## Crystals that contain silver: mean nearest-neighbour distance, band gap and density

The table covers 6 crystals that contain silver. Their mean nearest-neighbour distance, band gap and density were not measured but calculated, using B3LYP as implemented in the unnamed plane-wave code. No calculation was needed for the mean atomic mass, which followed from the formula.

| crystal | structure | mean nearest-neighbour distance (Å) | band gap (eV) | mean atomic mass (u) | density (g/cm³) |
|---|---|---|---|---|---|
| Ga2CuAgTe2Se2 | C2 | 2.57 | 1.248 | 90.5 | 5.391 |
| Ga2CuAgSe4 | I-4 | 2.50 | 1.357 | 78.3 | 5.228 |
| AgGaS2 | P3m1 | 2.49 | 1.889 | 60.4 | 4.995 |
| AlAgS2 | P3m1 | 2.44 | 3.008 | 49.7 | 4.284 |
| ScAgS2 | P3m1 | 2.55 | 3.054 | 54.2 | 4.093 |
| ScAgO2 | R-3m | 2.11 | 3.826 | 46.2 | 5.385 |

In most pairs of crystals, the one with the higher mean atomic mass also had the larger mean nearest-neighbour distance. Not every pair followed it. Ga2CuAgSe4 had a higher mean atomic mass than ScAgS2 (78.3 u against 54.2 u), but a mean nearest-neighbour distance of 2.50 Å, which was smaller than the 2.55 Å of ScAgS2. The mean nearest-neighbour distance ranged from 2.11 Å for ScAgO2 to 2.57 Å for Ga2CuAgTe2Se2.